**Crystals that contain niobium and their density of states near the Fermi level, formation energy and mean nearest-neighbour distance**

This table contains 19 crystals that contain niobium. Their density of states near the Fermi level, formation energy and mean nearest-neighbour distance were computed with PBE in VASP 6.6.1.

```json
[
  {"crystal": "ZrNbPb2O6 (Fm-3m)", "DOS within 0.2 eV of the Fermi level (states/eV per atom)": 0.39, "formation energy (eV/atom)": -2.23, "mean nearest-neighbour distance (Å)": 2.2124},
  {"crystal": "NaNbO2 (P3m1)", "DOS within 0.2 eV of the Fermi level (states/eV per atom)": 0.52, "formation energy (eV/atom)": -1.69, "mean nearest-neighbour distance (Å)": 2.1728},
  {"crystal": "Nb3AlN4 (P-6m2)", "DOS within 0.2 eV of the Fermi level (states/eV per atom)": 0.04, "formation energy (eV/atom)": -1.02, "mean nearest-neighbour distance (Å)": 2.1892},
  {"crystal": "HfTa2Nb2C5 (Imm2)", "DOS within 0.2 eV of the Fermi level (states/eV per atom)": 0.30, "formation energy (eV/atom)": -0.72, "mean nearest-neighbour distance (Å)": 2.2435},
  {"crystal": "Ta4NbC5 (I4/mmm)", "DOS within 0.2 eV of the Fermi level (states/eV per atom)": 0.32, "formation energy (eV/atom)": -0.64, "mean nearest-neighbour distance (Å)": 2.2323},
  {"crystal": "TaNb3C4 (R-3m)", "DOS within 0.2 eV of the Fermi level (states/eV per atom)": 0.38, "formation energy (eV/atom)": -0.63, "mean nearest-neighbour distance (Å)": 2.2368},
  {"crystal": "ScNbTe2 (P-3m1)", "DOS within 0.2 eV of the Fermi level (states/eV per atom)": 0.50, "formation energy (eV/atom)": -0.61, "mean nearest-neighbour distance (Å)": 2.8639},
  {"crystal": "Ta4NbVC4 (C2/m)", "DOS within 0.2 eV of the Fermi level (states/eV per atom)": 0.37, "formation energy (eV/atom)": -0.61, "mean nearest-neighbour distance (Å)": 2.1608},
  {"crystal": "TaNbS5 (I4mm)", "DOS within 0.2 eV of the Fermi level (states/eV per atom)": 0.45, "formation energy (eV/atom)": -0.52, "mean nearest-neighbour distance (Å)": 2.3309},
  {"crystal": "Nb2V2MoC5 (R-3m)", "DOS within 0.2 eV of the Fermi level (states/eV per atom)": 0.54, "formation energy (eV/atom)": -0.39, "mean nearest-neighbour distance (Å)": 2.1583},
  {"crystal": "NbReB (Fmmm)", "DOS within 0.2 eV of the Fermi level (states/eV per atom)": 0.68, "formation energy (eV/atom)": -0.38, "mean nearest-neighbour distance (Å)": 2.3887},
  {"crystal": "TiNb3Ru4 (P4/mmm)", "DOS within 0.2 eV of the Fermi level (states/eV per atom)": 1.13, "formation energy (eV/atom)": -0.33, "mean nearest-neighbour distance (Å)": 2.6880},
  {"crystal": "TaNb2VSi4 (Pmm2)", "DOS within 0.2 eV of the Fermi level (states/eV per atom)": 0.44, "formation energy (eV/atom)": -0.32, "mean nearest-neighbour distance (Å)": 2.6056},
  {"crystal": "NbBiTe2 (P-3m1)", "DOS within 0.2 eV of the Fermi level (states/eV per atom)": 0.95, "formation energy (eV/atom)": -0.14, "mean nearest-neighbour distance (Å)": 3.0011},
  {"crystal": "Ta2NbC3 (P-6)", "DOS within 0.2 eV of the Fermi level (states/eV per atom)": 0.66, "formation energy (eV/atom)": -0.13, "mean nearest-neighbour distance (Å)": 2.1696},
  {"crystal": "Nb2VSn (Ama2)", "DOS within 0.2 eV of the Fermi level (states/eV per atom)": 1.40, "formation energy (eV/atom)": -0.11, "mean nearest-neighbour distance (Å)": 2.6442},
  {"crystal": "TiNbMo2 (Cmmm)", "DOS within 0.2 eV of the Fermi level (states/eV per atom)": 1.09, "formation energy (eV/atom)": -0.06, "mean nearest-neighbour distance (Å)": 2.7220},
  {"crystal": "NbIrRu2 (Heusler)", "DOS within 0.2 eV of the Fermi level (states/eV per atom)": 2.06, "formation energy (eV/atom)": 0.14, "mean nearest-neighbour distance (Å)": 2.7035},
  {"crystal": "NbTlSi2 (P6_3mc)", "DOS within 0.2 eV of the Fermi level (states/eV per atom)": 0.60, "formation energy (eV/atom)": 0.26, "mean nearest-neighbour distance (Å)": 2.6027}
]
```

A general tendency is observed for the density of states near the Fermi level and the formation energy to rise together. One departure is seen for NaNbO2, whose density of states near the Fermi level of 0.52 states/eV per atom is higher than the 0.37 states/eV per atom of Ta4NbVC4, while its formation energy of -1.69 eV/atom is lower than the -0.61 eV/atom of Ta4NbVC4. Values of density of states near the Fermi level extend from 0.04 states/eV per atom, calculated for Nb3AlN4, up to 2.06 states/eV per atom, calculated for NbIrRu2.